**The elastic constant C12 and effective hole mass of crystals that contain selenium**

What follows is a table of 10 crystals that contain selenium. The elastic constant C12 and effective hole mass given for each were calculated in VASP 6.6.1 with PBEsol.

| crystal | C12 (GPa) | hole mass (mₑ) |
|---|---|---|
| PtSn3SeS7 (R3m) | 21.19 | 0.9 |
| BeCd2Te2Se (I-4m2) | 26.16 | 0.2 |
| CdSe2 (Pa-3) | 47.22 | 0.4 |
| Na3PSe4 (P-42_1c) | 14.23 | 0.7 |
| Zn6Se5S (P3m1) | 50.43 | 0.3 |
| ZnSe2 (Pa-3) | 54.47 | 0.3 |
| Ca3SeS2 (P-3m1) | 29.63 | 0.5 |
| ZrPbSeO2 (P4/mmm) | 109.29 | 0.2 |
| Be2TeSe (I-42d) | 46.06 | 0.4 |
| BaNa2SiSe4 (I-42m) | 17.21 | 1.0 |

On the whole, the elastic constant C12 is lower where the effective hole mass is larger. This is a tendency, not a strict law. Exceptions exist, and CdSe2 and BeCd2Te2Se provide one. Although CdSe2 has the larger effective hole mass of the two, 0.4 mₑ against 0.2 mₑ, its elastic constant C12 of 47.22 GPa is higher than that of BeCd2Te2Se, 26.16 GPa.

It should be kept in mind that such calculations say nothing about whether each of these crystals can actually be made. Some of them exist only on paper.